## Substitution energy and maximum gap near the Fermi level across silicon-doped crystals that contain tellurium

For 8 silicon-doped crystals that contain tellurium, I ran r2SCAN calculations in the unnamed plane-wave code and collected the substitution energy and maximum gap near the Fermi level in the table below.

| crystal | crystal structure | defect | substitution energy (eV) | max. gap near the Fermi level (eV) |
|---|---|---|---|---|
| GaTeCl | – | Si-doped, sheet, cell of 36 atoms | 1.9 | 1.546 |
| Mg2InAgTe4 | I-42m | Si-doped, cell of 32 atoms | 2.2 | 1.113 |
| CdTe | wurtzite | Si-doped, cell of 36 atoms | 3.7 | 1.023 |
| ZnTe | zinc blende | Si-doped, cell of 32 atoms | 2.9 | 0.884 |
| Ga2Te3 | I4_1md | Si-doped, cell of 30 atoms | 1.8 | 0.782 |
| ZnAg2GeTe4 | I-4 | Si-doped, cell of 32 atoms | -0.1 | 0.528 |
| In3AgP2Te2 | P-4m2 | Si-doped, cell of 32 atoms | 1.3 | 0.389 |
| Al2TeC | R3m | Si-doped, cell of 64 atoms | 1.2 | 0.357 |

There is a tendency for the substitution energy to be higher where the maximum gap near the Fermi level is larger. Si-doped GaTeCl and Si-doped CdTe go against this: the maximum gap near the Fermi level of Si-doped GaTeCl is larger (1.546 eV against 1.023 eV), yet its substitution energy is lower (1.9 eV against 3.7 eV). The mean substitution energy is 1.1 eV among the 3 crystals that contain silver and 2.3 eV among the others.